In SevenNet, we ran SevenNet-0 calculations on 12 films that contain nickel. The table holds the resulting mean nearest-neighbour distance and surface energy.

\begin{tabular}{lrrrr}
\hline
crystal & crystal structure & film & mean nearest-neighbour distance (Å) & surface energy (J/m²) \\
\hline
NiPd2IrGe2(001) & P-4m2 & 12.9 Å & 2.51 & 0.953 \\
CoNi(10-10) & R-3m & 5.6 Å & 2.42 & 2.165 \\
FeNi(100) & C2/m & 12.4 Å & 2.46 & 1.759 \\
Ni2AuSn(110) & Heusler & 8.6 Å & 2.61 & 0.864 \\
Al4NiIr2Ru(10-10) & R-3m & 6.0 Å & 2.46 & 2.200 \\
NiRuSiGe(001) & P2\_1/m & 12.9 Å & 2.36 & 0.973 \\
LaNi2B2C(100) & I4/mmm & 5.7 Å & 1.85 & 1.313 \\
Al2CoNi(110) & P4/mmm & 10.2 Å & 2.43 & 1.443 \\
MnCoNiPt(110) & Pmm2 & 4.3 Å & 2.42 & 1.294 \\
Al2CoNi2(010) & Imm2 & 5.3 Å & 2.45 & 1.959 \\
Fe2Ni9Pt(0001) & P-3m1 & 6.2 Å & 2.48 & 1.990 \\
ZrAlNi(10-10) & P-62m & 6.0 Å & 2.55 & 1.797 \\
\hline
\end{tabular}

Of all crystals in the table, Ni2AuSn(110) has the largest mean nearest-neighbour distance (2.61 Å), and LaNi2B2C(100) has the smallest mean nearest-neighbour distance (1.85 Å). For these crystals, knowing the surface energy tells you little about the mean nearest-neighbour distance. The surface energy is practically the same for LaNi2B2C(100) (1.313 J/m²) and for MnCoNiPt(110) (1.294 J/m²). Even so, the mean nearest-neighbour distance of LaNi2B2C(100) is 1.85 Å and that of MnCoNiPt(110) is 2.42 Å.